# The elastic constant C11, elastic constant C13 and formation energy of crystals of space group P-3m1 that contain oxygen

For 17 crystals of space group P-3m1 that contain oxygen, the elastic constant C11, elastic constant C13 and formation energy were calculated with MACE-MPA-0 using MACE, and the results are collected in the following table.

| crystal | C11 (GPa) | C13 (GPa) | formation energy (eV/atom) |
|---|---|---|---|
| CsAg3O2 | 26.6 | 3.7 | −0.498 |
| ScBi3O6 | 148.7 | 59.6 | −1.765 |
| Sr3TiNb2O9 | 275.6 | 123.6 | −3.047 |
| ScAl3O6 | 323.2 | 122.1 | −3.220 |
| Mg2HgO3 | 215.4 | 80.1 | −1.905 |
| YInCu2O4 | 155.3 | 87.5 | −1.880 |
| Ba3ZrRu2O9 | 250.8 | 107.0 | −2.388 |
| LuScTi2O6 | 269.7 | 120.0 | −3.349 |
| Sc2O3 | 298.6 | 117.9 | −3.579 |
| Ba3Ta2SnO9 | 183.4 | 81.0 | −2.845 |
| MgHfAl2O6 | 254.6 | 155.7 | −3.094 |
| LaLuSc2O6 | 217.0 | 108.2 | −3.663 |
| ZrTi2Pb3O9 | 228.8 | 67.7 | −2.476 |
| Cs2SiSnO4 | 84.2 | 20.4 | −1.237 |
| AlGaCu2O4 | 232.9 | 86.8 | −1.827 |
| SrAu2SnO4 | 68.0 | 48.5 | −1.216 |
| La2SeO2 | 134.7 | 64.1 | −3.244 |

- The highest elastic constant C11 in the table belongs to ScAl3O6 (323.2 GPa), while CsAg3O2 has the lowest (26.6 GPa).
- The elastic constant C13 and the elastic constant C11 tend to rise together: most crystals with a higher elastic constant C13 also have a higher elastic constant C11.
- A case that does not fit is that of YInCu2O4 and ZrTi2Pb3O9. The elastic constant C13 is 87.5 GPa for YInCu2O4 and 67.7 GPa for ZrTi2Pb3O9, and the elastic constant C11 is 155.3 GPa and 228.8 GPa, so the crystal with the higher elastic constant C13 here has the lower elastic constant C11.
- Another case that runs against the tendency involves MgHfAl2O6 and Sc2O3. The elastic constant C13 is higher for MgHfAl2O6, at 155.7 GPa, than for Sc2O3, at 117.9 GPa, whereas the elastic constant C11 is lower for MgHfAl2O6 (254.6 GPa) than for Sc2O3 (298.6 GPa).
- The mean elastic constant C11 is 111.9 GPa among the 3 crystals that contain tin and 216.6 GPa among those that do not.